Calculations with r2SCAN+D3(BJ)-ATM+SOC in the unnamed code gave the volume per atom and minimum direct gap of 10 crystals that contain tellurium, which are listed in the table.

| crystal | structure | volume per atom (Å³) | minimum direct gap (eV) |
|---|---|---|---|
| HgZnTe2 | R3m | 31.298 | 0.2 |
| In4Te2SeS | P3m1 | 32.027 | 0.3 |
| Ga4Te2SeS | P3m1 | 26.897 | 0.4 |
| MgHgTe2 | R3m | 33.940 | 0.4 |
| MoTeS | P6_3mc | 21.428 | 1.4 |
| Zn5CdTe6 | P31m | 29.200 | 1.4 |
| Al4Te2SeS | P3m1 | 27.330 | 1.5 |
| ZnTe | zinc blende | 28.188 | 1.6 |
| TeH4CN2 | Pnma | 13.727 | 2.9 |
| Li2ZrTeO6 | R3 | 10.618 | 4.1 |

In general, the volume per atom was smaller where the minimum direct gap was larger. An exception appeared between ZnTe and MoTeS. The minimum direct gap was 1.6 eV for ZnTe and 1.4 eV for MoTeS, but the volume per atom was 28.188 Å³ and 21.428 Å³, so the volume per atom of ZnTe was larger. The comparison of MgHgTe2 with HgZnTe2 also went against the tendency: with the larger minimum direct gap of the two (0.4 eV against 0.2 eV), MgHgTe2 still had the larger volume per atom (33.940 Å³ against 31.298 Å³).